Calculated effective hole mass, band gap and effective electron mass of crystals of three elements

Listed are 11 crystals of three elements with their effective hole mass, band gap and effective electron mass, as calculated by LDA in PySCF 2.15.1. Prior to these calculations, the structures had been relaxed with r2SCAN+D3(BJ).

```
crystal,structure,hole mass (mₑ),band gap (eV),electron mass (mₑ)
Sb2Te2Se,R3m,0.42,0.34,0.10
Pt4SeS7,P3m1,0.85,0.36,0.26
As3PS6,Pm,0.53,0.47,0.27
Sb4Se3S3,Pmc2_1,0.74,0.83,0.34
Sn3Se4S2,P-3m1,0.49,0.49,0.34
W4Se5S3,P3m1,0.68,0.68,0.36
WSeS,P6_3mc,0.68,0.90,0.48
WSeS,P-3m1,0.72,0.82,0.51
WMoSe4,P-6m2,0.87,0.85,0.53
WMoSe4,Pmma,0.90,0.83,0.62
ScInSe3,P3m1,0.85,0.98,0.64
```

- On the whole, the effective electron mass is larger where the band gap is larger, although the tendency is not strict.
- An exception is seen for WSeS (P6_3mc) and WMoSe4 (Pmma): WSeS (P6_3mc) has the larger band gap of the two (0.90 eV against 0.83 eV), yet its effective electron mass is smaller (0.48 mₑ against 0.62 mₑ).
- The band gap is largest for ScInSe3, with 0.98 eV, and smallest for Sb2Te2Se, with 0.34 eV.